Minimum direct gaps of crystals that contain gallium

The minimum direct gaps below are computed values. We got them with revPBE in FLEUR, for 13 crystals that contain gallium. Before these runs, the structures had already been relaxed, using PBEsol. The mean atomic mass isn't a calculated result. It follows straight from the formula.

```
crystal            minimum direct gap (eV)  mean atomic mass (u)
GaAlN2 (P4/mmm)                      2.349                    31
AlGaB2N4 (P3m1)                      3.830                    22
GaInN2 (R3m)                         0.289                    53
GaInAsP (Pmm2)                       0.431                    73
Al2Ga2AsP3 (Amm2)                    1.473                    45
Sc4GaInN6 (Pm)                       1.131                    37
AlGaCu2O4 (P-3m1)                    2.184                    36
Ga2O3 (R-3c)                         3.066                    37
InGaZnO4 (R3m)                       1.375                    45
La2ScGaO6 (Fm-3m)                    3.276                    49
Al2GaAsP2 (I-4m2)                    1.772                    43
GaCuSe2 (I-42d)                      0.268                    73
Ga3InN4 (P3m1)                       0.784                    48
```

- The minimum direct gap and the mean atomic mass mostly pull in opposite directions. The crystals with the larger minimum direct gap tend to have the lower mean atomic mass.
- But look at La2ScGaO6 and Sc4GaInN6. La2ScGaO6 has the larger minimum direct gap, 3.276 eV against 1.131 eV. Yet its mean atomic mass is higher: 49 u against 37 u.
- The minimum direct gap runs from 0.268 eV for GaCuSe2 up to 3.830 eV for AlGaB2N4.

One thing to keep in mind. These calculations do not tell us whether every one of these crystals can be made. Some exist only on paper.